### Computed mean nearest-neighbour distance, minimum optical phonon frequency, formation energy and maximum zone-centre phonon frequency without LO shift for crystals of space group Cmcm that contain oxygen

Below are 7 crystals of space group Cmcm that contain oxygen with their mean nearest-neighbour distance, minimum optical phonon frequency, formation energy and maximum zone-centre phonon frequency without LO shift, each calculated with MACE-MPA-0 using MACE 0.3.16.

```
crystal    mean nearest-neighbour distance (Å)  min. optical phonon at Γ (cm⁻¹)  formation energy (eV/atom)  max. phonon at Γ, no LO shift (cm⁻¹)
LaNbAl2O7                                1.901                          -162.54                       -3.03                                   845
NaSbO3                                   2.079                           -86.38                       -1.71                                   775
Lu3NbO7                                  2.082                          -101.97                       -3.48                                   914
CaTi2PbO6                                2.095                          -169.51                       -2.85                                   767
LaLu2NbO7                                2.100                           -89.17                       -3.51                                   857
Y3NbO7                                   2.117                          -101.56                       -3.45                                   866
BaCaSO                                   2.529                           -85.07                       -2.29                                   546
```

Crystals with a higher formation energy mostly have a lower maximum zone-centre phonon frequency without LO shift, though the trend is not strict. The trend does not hold for NaSbO3 and CaTi2PbO6. With -1.71 eV/atom against -2.85 eV/atom, NaSbO3 has the higher formation energy, and still its maximum zone-centre phonon frequency without LO shift, at 775 cm⁻¹, is higher than that of CaTi2PbO6, at 767 cm⁻¹. Taking only the 4 crystals that contain niobium, the mean formation energy is -3.37 eV/atom. The remaining crystals average -2.28 eV/atom. Negative values in the frequency table below are how imaginary phonon frequencies are listed. Where one appears, the structure is not stable as given.